### Results for crystals of space group I-42m that contain tellurium: lattice parameter a and formation energy

The table below lists the lattice parameter a and formation energy of 6 crystals of space group I-42m that contain tellurium, calculated with LDA in GPAW. For clarity, the mean atomic mass is derived from the formula and is not a calculated result.

<table>
<tr><th>crystal</th><th>a (Å)</th><th>mean atomic mass (u)</th><th>formation energy (eV/atom)</th></tr>
<tr><td>Au2HgSiTe4</td><td>6.24</td><td>141.6</td><td>−0.0386</td></tr>
<tr><td>Ag2HgSiTe4</td><td>6.20</td><td>119.4</td><td>−0.0612</td></tr>
<tr><td>ScIn3Te4</td><td>8.22</td><td>112.5</td><td>−0.4507</td></tr>
<tr><td>ZnCu2GeTe4</td><td>5.91</td><td>96.9</td><td>−0.1459</td></tr>
<tr><td>ZnCu2SiTe4</td><td>5.87</td><td>91.4</td><td>−0.1457</td></tr>
<tr><td>Mg2AlCuTe4</td><td>6.10</td><td>81.2</td><td>−0.5519</td></tr>
</table>

ZnCu2SiTe4 shows the smallest lattice parameter a (5.87 Å), and ScIn3Te4 the largest (8.22 Å). There is a general tendency for the lattice parameter a to be larger in crystals whose mean atomic mass is higher, with some departures. An exception is Au2HgSiTe4: its mean atomic mass (141.6 u) is higher than that of ScIn3Te4 (112.5 u), yet its lattice parameter a (6.24 Å) is smaller than that of ScIn3Te4 (8.22 Å).